Calculated electron affinity, band gap and ionisation energy for films that contain arsenic

We calculated electron affinity, band gap and ionisation energy for 13 films that contain arsenic with HSE06 in VASP, and the results are collected in the table below. All structures used here come from an earlier relaxation with LDA.

| crystal | crystal structure | film | electron affinity (eV) | band gap (eV) | ionisation energy (eV) |
|---|---|---|---|---|---|
| GaAs(110) | Pa-3 | 9.7 Å | 4.061 | 0.934 | 4.99 |
| B2SbAs(11-20) | R3m | 7.0 Å | 4.410 | 1.007 | 5.42 |
| In3AsP2(11-20) | P3m1 | 6.3 Å | 4.425 | 1.055 | 5.48 |
| AlBAs2(11-20) | R3m | 5.5 Å | 3.628 | 1.057 | 4.69 |
| Al2SbAs(11-20) | R3m | 18.7 Å | 4.143 | 1.127 | 5.27 |
| GaAlAs2(11-20) | R3m | 10.0 Å | 4.198 | 1.356 | 5.55 |
| Al3BAs4(11-20) | R3m | 7.7 Å | 4.045 | 1.539 | 5.58 |
| In3As2P(010) | Imm2 | 12.7 Å | 3.725 | 1.591 | 5.32 |
| CaBe2As2(11-20) | P-3m1 | 9.5 Å | 2.712 | 1.604 | 4.32 |
| In3SbAsP(100) | Imm2 | 4.3 Å | 3.343 | 1.767 | 5.11 |
| AlInAsP(11-20) | R3m | 8.1 Å | 3.788 | 1.917 | 5.71 |
| InAgAsI(11-20) | R3m | 8.6 Å | 3.673 | 2.113 | 5.79 |
| Zn2AsBr(11-20) | R3m | 6.1 Å | 3.461 | 2.321 | 5.78 |

Of all the crystals listed, Zn2AsBr(11-20) has the largest band gap (2.321 eV) and GaAs(110) the smallest (0.934 eV). Sorting by band gap mostly sorts by electron affinity in reverse: crystals with a larger band gap generally show a smaller electron affinity. Compare Al3BAs4(11-20) with AlBAs2(11-20): Al3BAs4(11-20) has the larger band gap, 1.539 eV against 1.057 eV, and still its electron affinity is larger, 4.045 eV against 3.628 eV. Close band gap values do not guarantee close electron affinity values. In3As2P(010) and CaBe2As2(11-20) sit at 1.591 eV and 1.604 eV for band gap, but at 3.725 eV and 2.712 eV for electron affinity.